Density and volume per atom across a set of crystals of space group I4mm

The table gives calculated values of the density and volume per atom for 16 crystals of space group I4mm. The calculations were done in VASP 6.6.1 with PBE. The column with the mean atomic mass follows from the formula alone and is not a calculated result.

<table>
<tr><th>crystal</th><th>density (g/cm³)</th><th>mean atomic mass (u)</th><th>volume per atom (Å³)</th></tr>
<tr><td>Be3TeSe2</td><td>4.4</td><td>52.1</td><td>19.9</td></tr>
<tr><td>LiCl</td><td>2.1</td><td>21.2</td><td>17.1</td></tr>
<tr><td>In3Sb2As</td><td>5.5</td><td>110.5</td><td>33.5</td></tr>
<tr><td>BaTlN</td><td>5.7</td><td>118.6</td><td>34.8</td></tr>
<tr><td>LaAl3N2</td><td>4.3</td><td>41.3</td><td>16.1</td></tr>
<tr><td>LiF</td><td>2.6</td><td>13.0</td><td>8.3</td></tr>
<tr><td>Bi2TeO4</td><td>7.9</td><td>87.1</td><td>18.3</td></tr>
<tr><td>CsLiSi2</td><td>2.1</td><td>49.0</td><td>38.9</td></tr>
<tr><td>Sn2TeS</td><td>5.2</td><td>99.3</td><td>31.7</td></tr>
<tr><td>La2NbO5</td><td>6.0</td><td>56.3</td><td>15.7</td></tr>
<tr><td>LiBr</td><td>3.4</td><td>43.4</td><td>20.9</td></tr>
<tr><td>SnTe</td><td>6.1</td><td>123.2</td><td>33.4</td></tr>
<tr><td>SiN</td><td>3.5</td><td>21.0</td><td>10.0</td></tr>
<tr><td>LaIrSi3</td><td>7.6</td><td>83.1</td><td>18.3</td></tr>
<tr><td>Mg3ZnC</td><td>2.8</td><td>30.1</td><td>17.6</td></tr>
<tr><td>NbAs</td><td>7.6</td><td>83.9</td><td>18.4</td></tr>
</table>

When the crystals are compared, those with a larger volume per atom usually also show a higher mean atomic mass, though there may be exceptions. An exception is CsLiSi2: its volume per atom is larger than that of Bi2TeO4 (38.9 Å³ against 18.3 Å³), yet its mean atomic mass is lower (49.0 u against 87.1 u).